Computed band gaps of crystals that contain sulfur

The table lists the band gaps of 8 crystals that contain sulfur, calculated with HSE06@PBE in GPAW. Before these calculations, PBE+D3(BJ) relaxes the crystal structures. Unlike the other columns, the mean atomic mass follows directly from the formula.

```
crystal         structure  band gap (eV)  mean atomic mass (u)
Ga4Te2SeS              Pm           1.03                    81
W2Mo2Se3S5             Pm           1.24                    80
Bi4Sb4Te6Se3S3         Pm           0.40                   121
Ga3In9TeSe9S2        P31m           0.99                    89
Mo2Se3S              P2/m           1.12                    77
Al4In4Se5S3            Pm           1.74                    66
Al3Ga5Te2Se3S3       P3m1           1.26                    64
Sn2Se3S                Pm           1.18                    84
```

Al4In4Se5S3 has the largest band gap in the table, 1.74 eV, and Bi4Sb4Te6Se3S3 the smallest, 0.40 eV. A higher mean atomic mass tends to go with a smaller band gap. W2Mo2Se3S5 and Mo2Se3S go against this tendency: W2Mo2Se3S5 has the higher mean atomic mass (80 u against 77 u), yet its band gap is larger (1.24 eV against 1.12 eV). Of the crystals, 4 contain tellurium. Their mean band gap is 0.92 eV, compared with 1.32 eV for the rest.